# Sulfur-doped crystals, calculated substitution energy, maximum gap near the Fermi level and distance to the site's neighbours

This table gives 10 sulfur-doped crystals with their substitution energy, maximum gap near the Fermi level and distance to the site's neighbours, calculated in VASP with r2SCAN.

\begin{tabular}{lrrrrr}
\hline
crystal & crystal structure & defect & substitution energy (eV) & max. gap near the Fermi level (eV) & mean distance to neighbours (Å) \\
\hline
Na3ClO & Pm-3m & S-doped, cell of 40 atoms & 2.520 & 2.8 & 3.053 \\
Ca3AsCl3 & Pm-3m & S-doped, cell of 28 atoms & 2.261 & 2.3 & 2.741 \\
AlAgO2 & P6\_3/mmc & S-doped, cell of 32 atoms & 4.151 & 1.9 & 2.253 \\
CuI & zinc blende & S-doped, cell of 32 atoms & -0.077 & 1.7 & 2.196 \\
In2CdSe4 & P-42m & S-doped, cell of 28 atoms & -0.052 & 1.3 & 2.519 \\
ZrCoSb & half-Heusler & S-doped, cell of 24 atoms & 1.200 & 1.2 & 2.562 \\
GaAgO2 & R-3m & S-doped, cell of 28 atoms & 2.921 & 1.1 & 2.285 \\
Ga2PN & Cm & S-doped, cell of 32 atoms & 0.125 & 0.7 & 2.389 \\
GeSn2Te2Se & P3m1 & S-doped, cell of 24 atoms & -0.274 & 0.3 & 3.110 \\
GaCuO2 & Pna2\_1 & S-doped, cell of 32 atoms & 1.728 & 0.2 & 2.199 \\
\hline
\end{tabular}

Distance to the site's neighbours and maximum gap near the Fermi level are not clearly related here. Crystals that contain gallium (3 of them) average 2.291 Å in distance to the site's neighbours. The others average 2.633 Å. Distance to the site's neighbours spans from 2.196 Å for S-doped CuI to 3.110 Å for S-doped GeSn2Te2Se. S-doped CuI and S-doped GaCuO2 differ little in distance to the site's neighbours, 2.196 Å against 2.199 Å, yet clearly in maximum gap near the Fermi level, 1.7 eV against 0.2 eV.